Calculated density, volume per atom and basal-plane product of resistivity and mean free path of crystals that contain rhodium

Using Quantum ESPRESSO, the density, volume per atom and basal-plane product of resistivity and mean free path of 13 crystals that contain rhodium were calculated with PBE. The results are tabulated below. Unlike the other columns, the mean atomic mass follows from the formula alone. PBE usually gives volumes slightly larger than measured, and so densities slightly too low.

```
crystal           density (g/cm³)  volume per atom (Å³)  basal-plane product of resistivity and mean free path (×10⁻¹⁶ Ω m²)  mean atomic mass (u)
PtRh (P4/mmm)                16.7                14.810                                                                  3.4                 149.0
RhIr (P4/mmm)                17.2                14.263                                                                  3.6                 147.6
PdRh (P4/mmm)                11.8                14.701                                                                  4.3                 104.7
RhRu (P4/nmm)                12.2                13.934                                                                  3.9                 102.0
NbRh (P4/mmm)                10.2                15.861                                                                  5.9                  97.9
FePdRh2 (P4mm)               10.9                13.996                                                                  5.2                  92.0
Al2PtRh (P4/mmm)             10.3                14.139                                                                  7.6                  88.0
CoRh (P4/mmm)                10.6                12.626                                                                  3.9                  80.9
CoRh (WC type)               10.4                12.864                                                                  6.3                  80.9
FeNi2Rh (P3m1)                9.4                12.189                                                                  6.1                  69.0
AlRh (CsCl type)              8.0                13.525                                                                 17.1                  64.9
Al3RhRu2 (P-3m1)              7.9                13.512                                                                 10.5                  64.3
Al2NiRh (P4/mmm)              7.0                12.871                                                                 11.7                  53.9
```

Crystals with a larger basal-plane product of resistivity and mean free path mostly have a lower density. An exception is seen for Al2PtRh and FeNi2Rh: Al2PtRh has the larger basal-plane product of resistivity and mean free path of the two (7.6 ×10⁻¹⁶ Ω m² against 6.1 ×10⁻¹⁶ Ω m²), yet its density is higher (10.3 g/cm³ against 9.4 g/cm³).

At the top of the range in basal-plane product of resistivity and mean free path stands AlRh with 17.1 ×10⁻¹⁶ Ω m². At the bottom stands PtRh with 3.4 ×10⁻¹⁶ Ω m². Averaged over the 4 crystals that contain aluminium, the basal-plane product of resistivity and mean free path is 11.7 ×10⁻¹⁶ Ω m². The remaining crystals average 4.7 ×10⁻¹⁶ Ω m².